### Formation energy and Debye temperature, calculated for crystals of space group R-3m

Using PET-MAD-S 1.6 in UPET 0.3.1, the formation energy and Debye temperature were calculated for 13 crystals of space group R-3m, and the results are tabulated below.

```
crystal	formation energy (eV/atom)	elastic Debye temperature (K)
CsRbF2	-2.884	192
AgHF2	-1.402	121
Ti2GaC	-0.875	590
ZrTa4C5	-0.808	502
Zr3Ge3N8	-0.747	531
Al2CS	-0.516	842
Rb4ZnP2	-0.504	150
TiNbSi2	-0.392	429
ZnGeSe2	-0.343	286
CaP2C	-0.153	209
Zn6AsP3	-0.089	348
MgSn3C4N8	-0.034	337
Si2CN	0.304	983
```

Values of formation energy range from -2.884 eV/atom for CsRbF2 to 0.304 eV/atom for Si2CN. The formation energy does not follow the Debye temperature in any clear way here.